Calculated maximum gap near the Fermi level and maximum atomic spin moment of point defects in crystals that contain oxygen

The following table gives calculated values of maximum gap near the Fermi level and maximum atomic spin moment for 10 point defects in crystals that contain oxygen. All values were obtained with PBEsol+D3(BJ) in GPAW. The structures used here are those obtained from a previous relaxation with r2SCAN.

```
crystal     crystal structure                                      defect  max. gap near the Fermi level (eV)  max. spin moment of an atom (μB)
SrCu2O2              I4_1/amd                                     12.5% N                               1.598                             0.163
Li14P2N6O3                P-3  Li vacancy (9-fold site), cell of 24 atoms                               3.822                             0.074
SiO2                    I-42d                   H-doped, cell of 24 atoms                               3.480                             0.197
Al3GaO6                    R3                                    8.33% Sn                               3.271                             0.250
AlGa2InO6                  R3                  Cd-doped, cell of 40 atoms                               2.041                             0.099
Ga3InO6                    Cm                   P-doped, cell of 30 atoms                               0.587                             0.283
RbMgBO3              P6_3/mmc                  Ge-doped, cell of 36 atoms                               2.465                             0.193
LiIO3                    P6_3                 I vacancy, cell of 29 atoms                               1.852                             0.061
CaGe2O5                  Pbam                  In-doped, cell of 32 atoms                               2.543                             0.131
Li2O             antifluorite                                     2.5% Cd                               3.245                             0.130
```

At the extremes of the table are P-doped Ga3InO6, whose maximum atomic spin moment of 0.283 μB is the largest maximum atomic spin moment listed, and the I vacancy in LiIO3, whose maximum atomic spin moment of 0.061 μB is the smallest maximum atomic spin moment. The maximum gap near the Fermi level and the maximum atomic spin moment show no discernible correlation here. A mean maximum atomic spin moment of 0.088 μB is found for the 3 crystals that contain lithium, as against 0.188 μB for the rest of the table. A similar maximum gap near the Fermi level does not guarantee a similar maximum atomic spin moment: Al3GaO6 with 8.33% Sn and Li2O with 2.5% Cd, at 3.271 eV and 3.245 eV, have a maximum atomic spin moment of 0.250 μB and 0.130 μB respectively.